Calculations with r2SCAN in VASP were performed for 7 crystals of the Cu3Au type that contain titanium, and the resulting maximum zone-centre phonon frequency without LO shift and lattice parameter a are collected in the table below.

```
crystal  max. phonon at Γ, no LO shift (cm⁻¹)   a (Å)
TiPt3                                  172.80  3.9236
TiAl3                                  361.78  3.9540
Ti3Cu                                  267.19  3.9630
Ti3Au                                  262.35  4.0571
Ti3Ag                                  242.47  4.0827
MgTi3                                  306.16  4.1564
Ti3Sn                                  249.18  4.1583
```

The values of the lattice parameter a and of the maximum zone-centre phonon frequency without LO shift show no evident relation to each other in this table. Along Ti3Cu 3.9630 Å, Ti3Ag 4.0827 Å, Ti3Au 4.0571 Å, where only one element moves down its group, the lattice parameter a does not follow a single direction.